Calculated quantities: density, density of states near the Fermi level and volume per atom. Set: 15 crystals with the fcc structure. Method: rSCAN. Program: GPAW 26.7.0.

```
crystal,density (g/cm³),DOS within 0.2 eV of the Fermi level (states/eV per atom),volume per atom (Å³)
Ni,9.26,1.25,10.528
Co,9.04,0.71,10.825
Cu,9.20,0.28,11.468
Ru,12.40,1.05,13.538
Rh,12.33,1.29,13.855
Pt,21.08,1.78,15.364
Al,2.80,0.36,16.003
W,18.86,1.29,16.183
Ti,4.62,1.57,17.203
Ag,10.35,0.26,17.303
Au,18.44,0.27,17.741
Nb,8.30,1.39,18.577
Ta,16.13,1.11,18.625
In,7.28,0.43,26.180
Sb,7.42,0.69,27.256
```

The largest volume per atom in the table belongs to Sb (27.256 Å³), the smallest to Ni (10.528 Å³). No clear relation between density and volume per atom is seen in this table. Relation used: density = mean atomic mass / volume per atom. For mass in u and volume in Å³, the conversion factor to g/cm³ is 1.6605.